**Formation energy, density and mean nearest-neighbour distance of crystals of space group Cm: calculated values**

Using MACE and MACE-MPA-0+D3(BJ), we determined the formation energy, density and mean nearest-neighbour distance of 18 crystals of space group Cm. The table summarizes these results. The mean atomic mass in the table was obtained directly from the formula and not from the calculations.

| crystal | formation energy (eV/atom) | mean atomic mass (u) | density (g/cm³) | mean nearest-neighbour distance (Å) |
|---|---|---|---|---|
| Al2SiGeO7 | -2.7674 | 24.24 | 3.80 | 1.71 |
| Mg5CdO6 | -2.5427 | 27.49 | 3.65 | 1.98 |
| SiGeN2O | -1.2447 | 28.95 | 3.74 | 1.72 |
| Mg2SiSnO6 | -2.4864 | 29.14 | 4.51 | 1.88 |
| Al2SbP | -0.2938 | 51.67 | 3.59 | 2.43 |
| Ga3InS4 | -0.6801 | 56.53 | 4.02 | 2.37 |
| Zn5CdSe2S4 | -0.7672 | 60.46 | 4.69 | 2.37 |
| GaAlAs2 | -0.3706 | 61.64 | 4.46 | 2.46 |
| AlGa5As6 | -0.3381 | 68.76 | 5.00 | 2.45 |
| Al3Ga2Sb2As3 | -0.2463 | 68.87 | 4.58 | 2.49 |
| MgCd2HgS4 | -0.7646 | 72.24 | 4.85 | 2.49 |
| HfPtSnS6 | -0.8629 | 76.07 | 6.11 | 2.47 |
| GaInSbAs | -0.1261 | 95.31 | 5.51 | 2.59 |
| MgCd2HgSe4 | -0.6427 | 95.70 | 5.61 | 2.61 |
| GaIn2Sb2As | -0.1059 | 102.97 | 5.60 | 2.60 |
| Zn3Cd5Te8 | -0.3573 | 111.19 | 5.68 | 2.72 |
| MgCd2HgTe4 | -0.3964 | 120.01 | 5.74 | 2.81 |
| BiSb3Te6 | -0.1697 | 133.99 | 6.91 | 3.04 |

The data showed a general tendency for the mean atomic mass to be higher where the density was higher. The comparison of Al2SiGeO7 with Al2SbP ran counter to this: a density of 3.80 g/cm³ against 3.59 g/cm³ came with a mean atomic mass of 24.24 u against 51.67 u, so the mean atomic mass of Al2SiGeO7 was lower. Although its atoms were heavier, Al2SbP was the less dense of the two, because they took up more room (23.926 Å³ per atom against 10.591 Å³ for Al2SiGeO7). Since density is the mean atomic mass divided by the volume per atom, this accounted for the difference. The trend was likewise not followed by HfPtSnS6 relative to GaIn2Sb2As. The density was 6.11 g/cm³ for HfPtSnS6 and 5.60 g/cm³ for GaIn2Sb2As, while the mean atomic mass was 76.07 u for HfPtSnS6 and 102.97 u for GaIn2Sb2As, so a higher density was paired with a mean atomic mass that was lower. Density is the mean atomic mass divided by the volume per atom. For GaIn2Sb2As, the volume per atom of 30.536 Å³, against 20.690 Å³ for HfPtSnS6, was large enough to make it the less dense crystal even though its atoms were heavier. The density ranged from 3.59 g/cm³ for Al2SbP to 6.91 g/cm³ for BiSb3Te6. The density increased monotonically down the group in the series MgCd2HgS4 4.85 g/cm³, MgCd2HgSe4 5.61 g/cm³, MgCd2HgTe4 5.74 g/cm³.